This entry collects minimum direct gaps of 10 crystals that contain bromine. We calculated everything with PBE0@PBE, using GPAW. Structures come from an earlier relaxation with PBEsol. The mean atomic mass is not a calculated result. It follows directly from the formula.

| crystal | structure | minimum direct gap (eV) | mean atomic mass (u) |
|---|---|---|---|
| LiBr | rock salt | 7.06 | 43.4 |
| LaBrCl2 | Pm | 6.88 | 72.4 |
| K2BrCl | R-3m | 6.62 | 48.4 |
| KBr | rock salt | 6.42 | 59.5 |
| CsBr | rock salt | 6.34 | 106.4 |
| RbBr | rock salt | 6.25 | 82.7 |
| Rb2BrClO6 | Cm | 6.25 | 38.2 |
| NaBr | rock salt | 6.11 | 51.4 |
| CsBrF6 | R-3 | 6.10 | 40.9 |
| CsPbBr3 | cubic perovskite | 2.88 | 116.0 |

In this table, minimum direct gap and mean atomic mass don't show any clear relation.